This data set holds 9 films with (110) faces with their electron affinity and band gap, all calculated with PBE+D3(BJ) using SIESTA.

| crystal | crystal structure | film | electron affinity (eV) | band gap (eV) |
|---|---|---|---|---|
| Rb2KCl3(110) | – | 8 Å, Rb at the surface | 0.323 | 4.69 |
| KCl(110) | – | 8 Å, K at the surface | 0.738 | 4.54 |
| Li2O(110) | antifluorite | 4.9 Å | 1.489 | 3.18 |
| Ba2AgSb(110) | Heusler | 8.9 Å | 2.190 | 0.17 |
| SnC(110) | zinc blende | 5.3 Å, H-capped | 2.325 | 2.37 |
| KNa2Cl3(110) | – | 8 Å, Na at the surface | 2.339 | 3.51 |
| CaGeN2(110) | I-42d | 7.7 Å | 2.466 | 1.81 |
| InP(110) | zinc blende | 12.5 Å | 3.872 | 1.17 |
| AlP(110) | zinc blende | 9.7 Å | 4.583 | 0.97 |

The largest electron affinity in the table belonged to AlP(110) (4.583 eV), the smallest to Rb2KCl3(110) (0.323 eV). Where the electron affinity was larger, the band gap was mostly smaller. CaGeN2(110) and Ba2AgSb(110) did not fit this. The electron affinity of CaGeN2(110) was larger (2.466 eV against 2.190 eV), but its band gap, 1.81 eV, was larger than the 0.17 eV of Ba2AgSb(110). The mean electron affinity was 1.133 eV for the 3 crystals that contain potassium and 2.821 eV for the rest.